Listed here are the elastic constant C33, volume per atom, Poisson's ratio and elastic constant C44 of 6 crystals of space group P3m1. Each value was computed with PBE in GPAW 26.7.0.

```
crystal    C33 (GPa)  volume per atom (Å³)  Poisson's ratio  C44 (GPa)
HfSiC2           360                13.363             0.36         15
HgCdTe2           61                36.348             0.33         11
Mg3ZnO4          197                12.267             0.33         42
SnPb2SeS2         51                27.278             0.33         11
AlGaSbAs         119                26.684             0.25         27
Si2Ge3Sn         134                24.561             0.22         39
```

HgCdTe2 has the largest volume per atom in the table, 36.348 Å³. Mg3ZnO4 has the smallest volume per atom, 12.267 Å³. Most pairs of crystals follow one pattern. The one with the larger volume per atom has the lower elastic constant C33. HfSiC2 and Mg3ZnO4 go against this. The volume per atom of HfSiC2 is larger, 13.363 Å³ against 12.267 Å³. Yet its elastic constant C33 is higher, 360 GPa against 197 GPa.